# Comparing lattice parameter b and lattice parameter a among crystals of space group Pmmm

The table below lists the calculated lattice parameter b and lattice parameter a of 6 crystals of space group Pmmm, obtained with AM05 in Quantum ESPRESSO. Only the mean atomic mass is not computed here. It is fixed by the formula of each crystal.

\begin{tabular}{lrrr}
\hline
crystal & b (Å) & a (Å) & mean atomic mass (u) \\
\hline
TiPtSi2 & 3.88 & 3.469 & 74.78 \\
TiPdSi2 & 3.96 & 3.498 & 52.61 \\
KNaTaNbO6 & 5.62 & 3.974 & 43.19 \\
Sc2AlInN4 & 4.46 & 3.102 & 35.97 \\
Sc3AlN4 & 4.42 & 3.089 & 27.23 \\
Mg3ZnO4 & 4.24 & 3.001 & 25.29 \\
\hline
\end{tabular}

Of all entries, KNaTaNbO6 shows the largest lattice parameter a, 3.974 Å, and Mg3ZnO4 the smallest, 3.001 Å. Looking down the table, the crystals with a higher mean atomic mass mostly show a larger lattice parameter a as well. Not every crystal follows this pattern. Compare TiPtSi2 and KNaTaNbO6, whose mean atomic mass values are 74.78 u and 43.19 u, respectively. Although the mean atomic mass of TiPtSi2 is higher, its lattice parameter a (3.469 Å) is smaller than that of KNaTaNbO6 (3.974 Å).